### Calculated bulk modulus, mean nearest-neighbour distance and density for crystals that contain selenium

Each row gives one of 15 crystals that contain selenium, with the bulk modulus, mean nearest-neighbour distance and density calculated with PBE+D3(BJ) in the unnamed code.

```
crystal      structure  bulk modulus (GPa)  mean nearest-neighbour distance (Å)  density (g/cm³)
In2TeSe            R3m               25.23                                2.755             5.62
Ga3InTe2Se2       P3m1               27.88                                2.574             5.41
GaInSe2            R3m               28.44                                2.570             5.32
Ga2TeSe            R3m               28.78                                2.512             5.31
ZnCdSe2          P-4m2               30.09                                2.636             6.05
Ga4TeSeS2         P3m1               31.25                                2.444             4.71
GeSn2Se3S3        P31m               36.05                                2.535             5.14
BiSbSe3         P2_1/m               36.88                                2.820             6.90
HfTiSe2S2         P2/m               38.76                                2.498             5.86
HfSe2         P6_3/mmc               39.43                                2.688             7.67
TiPtSe2S2         P2/m               41.69                                2.457             6.51
PtSnSe2S2           Pm               45.44                                2.483             6.98
InSe         NiAs type               54.25                                2.933             6.43
ReSeS              R3m               55.40                                2.435             9.22
PtSeS             P3m1               67.56                                2.452             9.20
```

The bulk modulus ranges from 25.23 GPa for In2TeSe to 67.56 GPa for PtSeS. As a rule, the density is higher where the bulk modulus is higher, with some exceptions.

One exception is Ga4TeSeS2. It has a higher bulk modulus than In2TeSe, 31.25 GPa against 25.23 GPa, but a lower density, 4.71 g/cm³ against 5.62 g/cm³. A further exception: GeSn2Se3S3 has a higher bulk modulus than Ga3InTe2Se2 (36.05 GPa against 27.88 GPa), while the density of GeSn2Se3S3 (5.14 g/cm³) is lower than that of Ga3InTe2Se2 (5.41 g/cm³). The 3 crystals that contain platinum have a mean bulk modulus of 51.56 GPa. The others average 36.04 GPa. Some of these crystals exist only on paper, and calculations of this kind do not show which of them can be made.